## Computed surface energy, density of states near the Fermi level, work function and mean nearest-neighbour distance for films with (0001) faces

The 8 films with (0001) faces in the table below were treated with PBEsol in GPAW, and their calculated surface energy, density of states near the Fermi level, work function and mean nearest-neighbour distance are listed.

```
crystal,crystal structure,film,surface energy (J/m²),DOS within 0.2 eV of the Fermi level (states/eV per atom),work function (eV),mean nearest-neighbour distance (Å)
Ge(0001),hcp,5.0 Å,0.36,0.275,4.1,2.794
Ag(0001),hcp,14.1 Å,1.03,0.293,4.6,2.849
In3Ni2(0001),P-3m1,10.5 Å,1.23,0.451,4.2,2.617
Cu(0001),hcp,10.3 Å,1.63,0.356,5.0,2.525
Fe3Ge(0001),P6_3/mmc,8.3 Å,1.88,0.800,4.8,2.470
Ti(0001),hcp,11.6 Å,2.15,1.441,4.6,2.751
NbSi2(0001),P6_422,6.6 Å,2.51,0.890,4.1,2.582
ReW4(0001),R-3m,13.6 Å,3.85,0.557,4.1,2.617
```

Broadly speaking, the surface energy follows the density of states near the Fermi level: where one is higher, the other is usually higher. Ti(0001) and ReW4(0001) depart from this pattern: with 1.441 states/eV per atom against 0.557 states/eV per atom, Ti(0001) has the higher density of states near the Fermi level, yet its surface energy of 2.15 J/m² is lower than the 3.85 J/m² found for ReW4(0001). Ti(0001) shows the highest density of states near the Fermi level (1.441 states/eV per atom) and Ge(0001) the lowest (0.275 states/eV per atom).